For 10 crystals that contain germanium, the density and volume per atom were calculated with CHGNet 0.3.0 using the chgnet package, and the results are collected in the following table. The mean atomic mass given in the table is not a calculated result but follows directly from the chemical formula.

```
crystal        structure  mean atomic mass (u)  density (g/cm³)  volume per atom (Å³)
TiGeO4             I-4m2                  30.7              4.5                 11.43
GeO2              P3_221                  34.9              4.0                 14.42
Si3Ge               P2/m                  39.2              3.1                 21.26
Fe7Ge4             P-6m2                  61.9              8.0                 12.92
TiCo6Ge6          P6/mmm                  64.4              8.2                 12.98
SiGe5              I-4m2                  65.2              4.6                 23.30
WSiGe               I4mm                  94.9             10.7                 14.66
Pd2Pt2Si3Ge           Pm                  95.0             10.0                 15.73
CuGe3Te4            Cmmm                  99.0              6.5                 25.41
PtGe         zinc blende                 133.9              9.9                 22.49
```

The volume per atom ranges from 11.43 Å³ for TiGeO4 to 25.41 Å³ for CuGe3Te4. On the whole, the mean atomic mass follows the volume per atom, with crystals of larger volume per atom mostly showing a higher mean atomic mass. The trend does not hold for every pair. For GeO2 the volume per atom is 14.42 Å³, larger than the 12.92 Å³ of Fe7Ge4, but the mean atomic mass of GeO2 is 34.9 u, which is lower than the 61.9 u found for Fe7Ge4.